### Summary of substitution energy, change in volume per atom and distance to the site's neighbours for germanium-doped crystals that contain arsenic

For 10 germanium-doped crystals that contain arsenic we calculated the substitution energy, change in volume per atom and distance to the site's neighbours with MACE-MPA-0 in MACE. The values are set out in the following table.

| crystal | crystal structure | defect | substitution energy (eV) | change in volume (%) | mean distance to neighbours (Å) |
|---|---|---|---|---|---|
| Al4SbAsP2 | R3m | Ge-doped, cell of 32 atoms | 0.397 | −1.13 | 2.47 |
| InAs | zinc blende | Ge-doped, cell of 32 atoms | 0.734 | 0.08 | 2.63 |
| Ga2InSbAs2 | Imm2 | Ge-doped, −1% biaxial strain in the (001) plane, cell of 30 atoms | 0.995 | 0.38 | 2.58 |
| Al3In3As5P | P3m1 | Ge-doped, cell of 36 atoms | 1.327 | 0.40 | 2.57 |
| B3SbAs2 | Imm2 | Ge-doped, cell of 30 atoms | 0.702 | 0.16 | 2.12 |
| AlInAs2 | P-4m2 | Ge-doped, +3% biaxial strain in the (001) plane, cell of 32 atoms | 1.353 | 0.36 | 2.58 |
| Ga2SbAs | Pmm2 | Ge-doped, cell of 24 atoms | 0.723 | 0.13 | 2.47 |
| Ti2GaAs3 | P-6m2 | Ge-doped, cell of 24 atoms | 0.431 | −1.90 | 2.61 |
| Al6SbAs5 | P3m1 | Ge-doped, cell of 48 atoms | 1.428 | 0.40 | 2.48 |
| Ga6SbAs3PN | Cm | Ge-doped, cell of 48 atoms | 0.877 | 0.06 | 2.43 |

Splitting the table, the 4 crystals that contain indium give a mean change in volume per atom of 0.30 % and the others −0.38 %. A higher substitution energy tends to go with a larger change in volume per atom, although not in every case. This does not hold for every pair. Ge-doped Ga6SbAs3PN has the higher substitution energy (0.877 eV against 0.702 eV for Ge-doped B3SbAs2), yet its change in volume per atom is smaller: 0.06 % against 0.16 %. All defects are taken as neutral. Energies refer to exchange of atoms with the pure elements.